### Results for crystals that contain oxygen: formation energy, band gap, effective hole mass and volume per atom

This table collects calculated formation energy, band gap, effective hole mass and volume per atom for 11 crystals that contain oxygen. The calculations used PBEsol and were carried out in VASP.

| crystal | formation energy (eV/atom) | band gap (eV) | hole mass (mₑ) | volume per atom (Å³) |
|---|---|---|---|---|
| ZrCO4 (I4_1/amd) | -2.403 | 4.19 | 2.168 | 9.3 |
| YNbO4 (P-1) | -3.260 | 3.24 | 1.868 | 12.2 |
| LiTaO3 (R-3c) | -2.778 | 3.24 | 1.706 | 10.6 |
| Al2GaBiO6 (Pm) | -2.229 | 2.35 | 2.518 | 11.3 |
| Ti2SiSnO8 (I-4m2) | -2.454 | 2.34 | 1.389 | 10.8 |
| HfSn2Pb3O9 (P4/mmm) | -1.854 | 1.99 | 1.654 | 13.6 |
| HfSnO3 (cubic perovskite) | -2.526 | 1.70 | 0.373 | 13.7 |
| CsLiO (Cmcm) | -1.370 | 1.61 | 3.129 | 25.3 |
| NaScSn2O6 (P4/mmm) | -1.892 | 1.50 | 1.473 | 12.6 |
| HfGe4SnO8 (P2/m) | -1.784 | 1.45 | 1.230 | 14.3 |
| Na2NiO2 (Immm) | -1.232 | 0.55 | 3.494 | 12.2 |

The band gap ranges from 0.55 eV for Na2NiO2 to 4.19 eV for ZrCO4. In general, a larger band gap goes with a lower formation energy in this table. One exception is Al2GaBiO6 compared with HfSnO3. Its band gap of 2.35 eV exceeds the 1.70 eV of HfSnO3, while its formation energy of -2.229 eV/atom is higher than the -2.526 eV/atom of HfSnO3.